### Results for crystals that contain zinc: transverse speed of sound, elastic constant C33 and longitudinal speed of sound

For 7 crystals that contain zinc, the transverse speed of sound, elastic constant C33 and longitudinal speed of sound were calculated with r2SCAN+D3(BJ). The calculations were performed with GPAW 26.7.0, and the results are collected in the table.

| crystal | transverse speed of sound (km/s) | C33 (GPa) | longitudinal speed of sound (km/s) |
|---|---|---|---|
| ZnHgS2 (P6_3mc) | 1.902 | 130.29 | 3.990 |
| Zn2SeS (P-4m2) | 2.627 | 101.59 | 4.970 |
| ZnCd2Te2S (P3m1) | 1.595 | 93.89 | 3.480 |
| Zn4TeS3 (P3m1) | 2.616 | 143.02 | 4.913 |
| ZnSe (wurtzite) | 2.370 | 133.80 | 4.491 |
| ZnCdTe2 (P3m1) | 1.774 | 91.30 | 3.481 |
| ZnHg2Te2S (P3m1) | 1.317 | 90.77 | 3.002 |

The longitudinal speeds of sound and elastic constants C33 in the table are broadly correlated: crystals with a higher longitudinal speed of sound mostly show a higher elastic constant C33. Counter to this tendency, the elastic constant C33 of Zn2SeS (101.59 GPa) is lower than that of ZnSe (133.80 GPa), even though the longitudinal speed of sound of Zn2SeS is higher (4.970 km/s vs 4.491 km/s). For Zn2SeS and Zn4TeS3, nearly identical longitudinal speeds of sound (4.970 km/s vs 4.913 km/s) are accompanied by distinctly different elastic constants C33 (101.59 GPa vs 143.02 GPa). Of the crystals listed, Zn4TeS3 has the highest elastic constant C33 (143.02 GPa) and ZnHg2Te2S the lowest elastic constant C33 (90.77 GPa).